# Results for crystals of three elements, elastic constant C13 and longitudinal speed of sound

The table below gives the elastic constant C13 and longitudinal speed of sound of 10 crystals of three elements, all calculated with PBEsol in VASP.

| crystal | structure | C13 (GPa) | longitudinal speed of sound (km/s) |
|---|---|---|---|
| FeNiSi4 | P4/mmm | 157.19 | 7.416 |
| WSiAs | P4/nmm | 137.78 | 5.354 |
| TiTa3C4 | P4/mmm | 134.30 | 7.117 |
| Ga2BiP | I-42d | 43.84 | 4.085 |
| ZnCS3 | R-3c | 40.52 | 5.445 |
| MgHgSe2 | P-6m2 | 37.00 | 3.417 |
| Hg2TeSe | R3m | 31.99 | 2.843 |
| LuTeF | R-3m | 31.09 | 3.595 |
| MgZn2Te3 | P3m1 | 27.93 | 3.713 |
| NaSnSb | P6_3mc | 17.63 | 2.940 |

There is a tendency for the elastic constant C13 to be higher in crystals whose longitudinal speed of sound is higher. Compare MgZn2Te3 with MgHgSe2: longitudinal speed of sound 3.713 km/s against 3.417 km/s, elastic constant C13 27.93 GPa against 37.00 GPa. The longitudinal speed of sound of MgZn2Te3 is higher, and still its elastic constant C13 is lower.